The formation energy, minimum direct gap and volume per atom of crystals of three elements from calculation

The calculations used HSE06 as implemented in the unnamed code. They were carried out for 10 crystals of three elements. The table gives the resulting formation energy, minimum direct gap and volume per atom. Unlike the other columns, the mean atomic mass is fixed by the formula.

| crystal | formation energy (eV/atom) | minimum direct gap (eV) | volume per atom (Å³) | mean atomic mass (u) |
|---|---|---|---|---|
| ZnHgSe2 (Pna2_1) | -0.5849 | 1.01 | 26.09 | 105.98 |
| Sn2Pb3S5 (R-3m) | -0.4795 | 0.32 | 25.76 | 101.93 |
| IrGeP (Pmn2_1) | -0.6421 | 1.10 | 15.69 | 98.61 |
| MgPb2S3 (P-3m1) | -0.8473 | 1.38 | 23.50 | 89.15 |
| HfCdO3 (R-3) | -2.5907 | 4.72 | 13.19 | 67.78 |
| Mg5Te4S (I-4m2) | -1.1199 | 3.03 | 31.17 | 66.40 |
| NbBiO4 (P2/c) | -2.1188 | 3.34 | 13.15 | 60.98 |
| CdGeN2 (Pna2_1) | -0.0004 | 2.30 | 13.06 | 53.26 |
| HfTi3O8 (Immm) | -3.2747 | 3.79 | 10.86 | 37.51 |
| YScO3 (Pmn2_1) | -3.5632 | 3.83 | 11.61 | 36.37 |

No crystal in the table exceeds the volume per atom of Mg5Te4S, which is 31.17 Å³. None falls below that of HfTi3O8, which is 10.86 Å³. The volume per atom and the mean atomic mass tend to rise together. This holds for most, though not necessarily all, entries. Mg5Te4S does not fit this pattern when set beside IrGeP. Its volume per atom is larger, 31.17 Å³ against 15.69 Å³. Its mean atomic mass is lower, 66.40 u against 98.61 u. Split the table into the 3 crystals that contain sulfur and the others. The mean volume per atom is 26.81 Å³ in the first group. It is 14.81 Å³ in the second.